Data for crystals that contain germanium: elastic constant C13 and elastic constant C44

I used MACE with MACE-MPA-0 to calculate the elastic constant C13 and elastic constant C44 of 14 crystals that contain germanium. The table collects the results. Unlike the other columns, the mean atomic mass comes from the formula, not from the calculations.

\begin{tabular}{lrrrr}
\hline
crystal & structure & C13 (GPa) & mean atomic mass (u) & C44 (GPa) \\
\hline
In2CdGeP4 & I-42m & 55 & 67 & 34.5 \\
TiTaGe2 & P4/mmm & 51 & 94 & 33.1 \\
NbSi3Ge2C2 & P3m1 & 83 & 43 & 23.0 \\
GeSnPb2 & P-4m2 & 25 & 151 & 9.0 \\
TiVGe2 & P4/mmm & 38 & 61 & 20.3 \\
Al2Co9Ge & P4/mmm & 160 & 55 & 104.8 \\
GeSe2 & I-42d & 16 & 77 & 17.1 \\
HfNiGe & P4/nmm & 125 & 103 & 72.0 \\
Si5Ge9 & R3m & 39 & 57 & 37.7 \\
Ge7C & P3m1 & 35 & 65 & 33.2 \\
MgGeSe3 & R-3 & 34 & 67 & 9.8 \\
Cr3Co3Ge2 & P-6m2 & 97 & 60 & 46.3 \\
ZrGeO4 & I-4m2 & 130 & 38 & 46.6 \\
CaCu2GeSe4 & I-4 & 43 & 69 & 11.4 \\
\hline
\end{tabular}

The elastic constant C13 of Al2Co9Ge, 160 GPa, is the highest in the table, and that of GeSe2, 16 GPa, is the lowest. Crystals with a higher elastic constant C44 mostly have a higher elastic constant C13 as well. I note Si5Ge9 and NbSi3Ge2C2 as one departure from the rule. The elastic constant C44 of Si5Ge9 (37.7 GPa) is higher than that of NbSi3Ge2C2 (23.0 GPa), and still its elastic constant C13, 39 GPa, is lower than 83 GPa.